Calculations with PBEsol in VASP 6.6.1 gave the band gap and volume per atom of 18 crystals of space group P4/nbm, which are listed in the table.

| crystal | band gap (eV) | volume per atom (Å³) |
|---|---|---|
| PtSn4 | 0.0 | 23.5 |
| LaAl6 | 0.0 | 20.2 |
| PtBi4 | 0.0 | 27.6 |
| LaSi6 | 0.0 | 17.6 |
| HfTiO4 | 3.0 | 10.2 |
| SrHf2PbO6 | 3.2 | 13.5 |
| PtPb4 | 0.0 | 26.7 |
| AuBi4 | 0.0 | 28.6 |
| HfSnO4 | 2.9 | 11.0 |
| NiBi4 | 0.0 | 26.4 |
| HfSiO4 | 4.0 | 9.5 |
| PtGe4 | 0.0 | 17.6 |
| Cd4Pt | 0.0 | 20.9 |
| MnFeB | 0.0 | 8.5 |
| YNbO4 | 3.6 | 11.9 |
| LaIn6 | 0.0 | 26.4 |
| Na2CaV4O12 | 2.8 | 14.0 |
| LaGa6 | 0.0 | 19.5 |

Where the band gap was larger, the volume per atom was mostly smaller. An example that did not follow was Na2CaV4O12 against MnFeB. The band gap was 2.8 eV for Na2CaV4O12 and 0.0 eV for MnFeB, yet the volume per atom of Na2CaV4O12 (14.0 Å³) was larger than that of MnFeB (8.5 Å³). The mean volume per atom was 27.5 Å³ for the 3 crystals that contain bismuth and 16.7 Å³ for the rest.